The table below lists the mean nearest-neighbour distance, formation energy and density of 10 crystals that contain gallium, calculated with PBE+D3(BJ) in VASP 6.6.1. Note on the mean atomic mass: it follows from the composition and is not an output of the calculations.

| crystal | structure | mean nearest-neighbour distance (Å) | formation energy (eV/atom) | density (g/cm³) | mean atomic mass (u) |
|---|---|---|---|---|---|
| Ga4PbTe7 | P-3m1 | 2.86 | -0.1947 | 7.09 | 114.9 |
| GaSbTeSe2 | Cm | 2.72 | -0.2517 | 6.23 | 95.4 |
| Ga2SbAs | P4mm | 2.67 | -0.0040 | 6.35 | 84.0 |
| Ga4Tl4Se7S | P3m1 | 2.59 | -0.3181 | 6.43 | 105.1 |
| GaTlSeS | R3m | 2.54 | -0.3432 | 6.29 | 96.3 |
| GaGeTe | R-3m | 2.52 | -0.2066 | 5.42 | 90.0 |
| Ga2Sb2Te3S3 | Cm | 2.47 | -0.3108 | 5.22 | 86.2 |
| AlGa2B3As6 | Amm2 | 2.18 | 0.7116 | 4.01 | 54.0 |
| AlGa3O6 | R3 | 1.92 | -2.1977 | 5.76 | 33.2 |
| GaH4NF4 | I4/mcm | 1.46 | -1.6244 | 3.00 | 16.4 |

At 7.09 g/cm³, the density of Ga4PbTe7 is the highest in the set. At the other end, GaH4NF4 has a density of 3.00 g/cm³. As a rule, though not in every case, the density is higher where the mean nearest-neighbour distance is larger. Compare GaSbTeSe2 with Ga4Tl4Se7S: the former has the larger mean nearest-neighbour distance, at 2.72 Å against 2.59 Å, but its density of 6.23 g/cm³ is lower than the 6.43 g/cm³ of Ga4Tl4Se7S.